## Computed band gaps for crystals that contain tin

For 11 crystals that contain tin, the following table gives the band gaps as calculated with LDA in GPAW. The crystal structures had been relaxed beforehand with rev-vdW-DF2. Unlike the other columns, the mean atomic mass needs no calculation: it comes straight from the formula.

```
crystal            band gap (eV)  mean atomic mass (u)
GeSn2Se4S2 (P3m1)           0.00                    77
Si5GeSnC5 (P3m1)            0.00                    33
SnTeSe (P-6m2)              0.00                   108
CdSnTeS (Pmn2_1)            0.00                    98
GeSn2C3 (P3m1)              0.00                    58
SnPb7Se6S2 (Pm)             0.15                   132
SnPbTeS (Pmn2_1)            0.25                   121
PtSnS4 (C2/m)               0.59                    74
PbSnS2 (P2_1/m)             0.67                    98
SnO (Pmn2_1)                1.36                    67
CdSnF4 (R-3m)               2.05                    51
```

For these crystals, the mean atomic mass and the band gap appear to vary independently of each other. On average, the band gap is 0.00 eV for the 3 crystals that contain germanium and 0.63 eV for the rest.